All values in the table are calculated. They cover the surface energy and work function of 16 films that contain molybdenum and come from r2SCAN runs in GPAW.

\begin{tabular}{lrrrr}
\hline
crystal & crystal structure & film & surface energy (J/m²) & work function (eV) \\
\hline
MoB(001) & Cmcm & 6.1 Å & 3.6 & 4.228 \\
WMo3(100) & C2/m & 13.3 Å & 3.1 & 4.635 \\
RuMoSi(110) & half-Heusler & 10.2 Å & 2.6 & 4.362 \\
TaWMo(010) & Amm2 & 9.0 Å & 3.1 & 4.656 \\
CrMoSi2(001) & P2\_1 & 9.4 Å & 2.3 & 3.970 \\
W2MoSi4Ge2(010) & C2/m & 6.9 Å & 2.2 & 4.284 \\
WMo(110) & CsCl type & 8.9 Å & 3.3 & 4.731 \\
WMoSi2Ge2(010) & Amm2 & 6.9 Å & 2.1 & 4.341 \\
Co2MoB4(001) & Immm & 12.4 Å & 2.5 & 5.065 \\
MoP2(010) & Cmc2\_1 & 11.1 Å & 1.4 & 4.870 \\
HfNb2MoC4(010) & C2/m & 7.9 Å & 3.1 & 3.689 \\
Ti3MoN2(010) & Imm2 & 6.2 Å & 2.0 & 3.503 \\
W3MoSi8(010) & Cmmm & 3.9 Å & 2.5 & 4.505 \\
HfMoN2(11-20) & P-6m2 & 4.4 Å & 2.5 & 3.885 \\
TiMo(010) & Cmmm & 9.3 Å & 2.3 & 4.679 \\
MoSi2(0001) & P6\_222 & 8.8 Å & 2.1 & 4.072 \\
\hline
\end{tabular}

In this table there is no clear relation between surface energy and work function. Of these crystals, Co2MoB4(001) has the largest work function, at 5.065 eV, whilst Ti3MoN2(010) has the smallest work function, at 3.503 eV.